## Calculated maximum zone-centre phonon frequency without LO shift, volume per atom, refractive index and density for crystals of space group Fm-3m

The table below lists the maximum zone-centre phonon frequency without LO shift, volume per atom, refractive index and density of 14 crystals of space group Fm-3m, all calculated with r2SCAN in the unnamed plane-wave code.

```
crystal,"max. phonon at Γ, no LO shift (cm⁻¹)",volume per atom (Å³),long-wavelength refractive index,density (g/cm³)
Cs2ZrBr6,223.49,36.90,1.794,4.18
Rb2SnCl6,308.38,29.30,1.654,3.16
PbF3,506.16,22.75,1.637,4.82
CaZrF6,629.16,19.42,1.378,2.62
CaSnF6,629.65,18.70,1.355,3.03
CaTiF6,654.57,17.49,1.432,2.40
GeF3,629.19,16.32,1.548,3.30
Ba2YSbO6,760.09,15.00,1.988,6.44
Ba2TaAsO6,775.13,14.26,2.395,7.29
Sr2NbGaO6,851.11,12.29,2.092,5.86
Sr2NbAlO6,848.91,11.81,2.058,5.50
Sr2TaAlO6,868.28,11.80,2.004,6.74
Ca2TaAlO6,925.97,11.27,2.006,5.66
Mg2TaAlO6,978.85,10.83,1.994,5.40
```

Crystals with a higher density tend to have a higher refractive index as well. Compared with Sr2NbAlO6, Ba2YSbO6 has a higher density (6.44 g/cm³ vs. 5.50 g/cm³) and still a lower refractive index (1.988 vs. 2.058), contrary to the trend.

Across the table, the refractive index ranges from 1.355 for CaSnF6 to 2.395 for Ba2TaAsO6. Along the series Mg2TaAlO6 1.994, Ca2TaAlO6 2.006, Sr2TaAlO6 2.004, where one element moves down its group, the refractive index does not change in one direction throughout.